The table lists Young's modulus and density for 17 crystals that contain strontium, calculated with PET-OMAD-S in UPET 0.3.1. Mean atomic masses come from the chemical formulas, not from the calculations.

| crystal | mean atomic mass (u) | Young's modulus (GPa) | density (g/cm³) |
|---|---|---|---|
| SrHCl (P6_3/mmc) | 41.36 | 76.8 | 3.58 |
| Sr6SnO8 (Fm-3m) | 51.49 | 130.2 | 5.02 |
| SrWO4 (I4_1/a) | 55.91 | 79.3 | 6.44 |
| Sr6ZrO8 (Fm-3m) | 49.66 | 137.4 | 4.84 |
| SrWSe4 (I4_1/a) | 97.89 | 25.4 | 5.69 |
| BaSrTe2 (P4/mmm) | 120.04 | 45.1 | 5.08 |
| BaSrLi2P2 (Imm2) | 50.13 | 73.4 | 3.58 |
| K2Ba3Sr2Ca (R3m) | 88.19 | 9.7 | 2.56 |
| Sr3Zn6Sb3AsP2 (P31m) | 77.15 | 57.5 | 5.48 |
| SrCa4La3 (Im-3m) | 83.08 | 33.2 | 3.53 |
| SrSi2 (P4_332) | 47.93 | 78.8 | 3.49 |
| RbSr2AsI2 (P-6m2) | 98.24 | 30.3 | 4.30 |
| Sr3VPO8 (R3m) | 36.37 | 107.6 | 4.56 |
| SrAg (P4/mmm) | 97.75 | 42.6 | 5.72 |
| Sr2CaSe3 (P-3m1) | 75.37 | 70.7 | 4.44 |
| SrBi3 (Cu3Au type) | 178.64 | 48.9 | 9.60 |
| SrGeTeS6 (P-31c) | 53.36 | 48.1 | 3.63 |

Crystals with a higher mean atomic mass tend to have a lower Young's modulus. The tendency fails for SrBi3 compared with K2Ba3Sr2Ca. Its mean atomic mass is higher (178.64 u against 88.19 u), but its Young's modulus is higher (48.9 GPa against 9.7 GPa). Of all entries, Sr6ZrO8 reaches the highest Young's modulus, 137.4 GPa, while K2Ba3Sr2Ca has the lowest Young's modulus, 9.7 GPa. Averaged over the 4 crystals that contain oxygen, the Young's modulus is 113.6 GPa, against 49.3 GPa for the rest. Although Sr6ZrO8 and BaSrLi2P2 almost match in mean atomic mass, at 49.66 u and 50.13 u, their Young's moduli differ clearly, at 137.4 GPa and 73.4 GPa.